Below, 13 crystals of two elements are listed together with their heat capacity at 300 K, elastic constant C33 and c-axis thermal expansion coefficient at 300 K, which were obtained from PET-OMAD-S calculations in UPET.

| crystal | structure | isobaric heat capacity at 300 K (J/(K·mol of atoms)) | C33 (GPa) | c-axis thermal expansion coefficient at 300 K (×10⁻⁶/K) |
|---|---|---|---|---|
| V2C | CdI2 type | 18.22 | 422.12 | 3 |
| ZrO2 | P4_2/nmc | 19.43 | 296.67 | 14 |
| VSi2 | I4/mmm | 21.38 | 398.02 | 10 |
| LiIr | WC type | 22.10 | 205.72 | 26 |
| TaAl3 | I4/mmm | 22.86 | 269.28 | 16 |
| AlRh | NiAs type | 22.93 | 304.08 | 5 |
| LiMg | WC type | 23.43 | 46.69 | 35 |
| RhRu | P-3m1 | 23.48 | 549.90 | 9 |
| IrRu | P-3m1 | 23.76 | 642.02 | 8 |
| Mg3As2 | P-3m1 | 23.77 | 85.99 | 19 |
| ZnTe | wurtzite | 24.26 | 93.83 | 11 |
| YZn5 | P6/mmm | 24.67 | 167.40 | 10 |
| HfAu2 | I4/mmm | 25.03 | 284.30 | 8 |

Crystals with a higher elastic constant C33 tend to have a smaller c-axis thermal expansion coefficient at 300 K. One exception is given by VSi2, whose elastic constant C33 (398.02 GPa) is higher than that of HfAu2 (284.30 GPa) while its c-axis thermal expansion coefficient at 300 K (10 ×10⁻⁶/K) is larger than that of HfAu2 (8 ×10⁻⁶/K).

RhRu and AlRh also depart from the tendency. Although a higher elastic constant C33 is obtained for RhRu (549.90 GPa, compared with 304.08 GPa for AlRh), its c-axis thermal expansion coefficient at 300 K of 9 ×10⁻⁶/K is larger than the 5 ×10⁻⁶/K found for AlRh. The elastic constant C33 ranges from 46.69 GPa for LiMg to 642.02 GPa for IrRu.